Table of density, formation energy and volume per atom for crystals of space group I-4m2

Calculations with PBEsol in Quantum ESPRESSO supplied the density, formation energy and volume per atom shown below for 15 crystals of space group I-4m2. The mean atomic mass is not a calculated result but follows directly from the formula.

| crystal | density (g/cm³) | mean atomic mass (u) | formation energy (eV/atom) | volume per atom (Å³) |
|---|---|---|---|---|
| Ge5Sn2Pb3 | 6.7 | 122.22 | 0.190 | 30.5 |
| MgHg4Se5 | 7.2 | 122.15 | -0.389 | 28.3 |
| Cd5Te3Se2 | 5.7 | 110.28 | -0.429 | 31.9 |
| MgCd4Te3Se2 | 5.4 | 101.47 | -0.561 | 31.3 |
| GaTlAsP | 6.4 | 95.00 | -0.047 | 24.8 |
| GeSb2Se4 | 5.9 | 90.29 | -0.168 | 25.4 |
| Ag2PdGeO4 | 7.9 | 57.35 | -0.429 | 12.0 |
| Cu2AgCl3 | 4.6 | 56.89 | -0.408 | 20.5 |
| ScCu2IN2 | 6.5 | 54.49 | -0.402 | 14.0 |
| CaMnCoP2 | 5.1 | 43.18 | -0.939 | 14.0 |
| HfTiSiSnO8 | 6.1 | 41.76 | -2.631 | 11.3 |
| TiNbCN | 6.8 | 41.70 | -1.227 | 10.2 |
| Si2GeSnO8 | 5.2 | 31.29 | -2.019 | 10.0 |
| KNaPdH4 | 2.6 | 24.65 | -0.276 | 15.7 |
| SiC | 3.2 | 20.05 | 0.383 | 10.5 |

The volume per atom ranges from 10.0 Å³ for Si2GeSnO8 to 31.9 Å³ for Cd5Te3Se2. A larger volume per atom generally goes with a higher mean atomic mass in this table, with some exceptions.

One exception is KNaPdH4: its volume per atom of 15.7 Å³ is larger than the 12.0 Å³ of Ag2PdGeO4, but its mean atomic mass, 24.65 u, is lower than that of Ag2PdGeO4, 57.35 u. Among the entries, 4 crystals contain selenium. Their mean volume per atom is 29.2 Å³, while that of the others is 15.8 Å³.